**Crystals that contain selenium: band gaps**

For 9 crystals that contain selenium, the band gaps shown below come from calculations with vdW-DF-cx, run in Quantum ESPRESSO. These values rest on structures that had already been relaxed with a different method, PBE+D3(BJ). Unlike the other columns, the mean atomic mass needs no calculation, since the formula alone fixes it.

\begin{tabular}{lrrr}
\hline
crystal & structure & band gap (eV) & mean atomic mass (u) \\
\hline
Pt2TeSe2S & P3m1 & 0.00 & 118.0 \\
Bi2Sb2Se3S3 & R3m & 0.30 & 99.5 \\
W2Mo2Se5S3 & P3m1 & 0.59 & 87.6 \\
MoSe2 & R3m & 0.72 & 84.6 \\
Ti3AgSe6 & P-3m1 & 0.00 & 72.5 \\
MoSeS & R3m & 0.64 & 69.0 \\
MoSeS & Pc & 0.74 & 69.0 \\
Mo4SeS7 & Cm & 0.71 & 57.3 \\
SiSeS & Ima2 & 1.99 & 46.4 \\
\hline
\end{tabular}

Where the band gap is larger, the mean atomic mass is mostly lower. W2Mo2Se5S3 and Ti3AgSe6 go against this tendency. W2Mo2Se5S3 has the larger band gap (0.59 eV against 0.00 eV), yet its mean atomic mass is higher than that of Ti3AgSe6: 87.6 u compared with 72.5 u. Likewise, the band gap of MoSe2 is larger than that of MoSeS (R3m), 0.72 eV compared with 0.64 eV, and still its mean atomic mass is higher: 84.6 u for MoSe2, 69.0 u for MoSeS (R3m).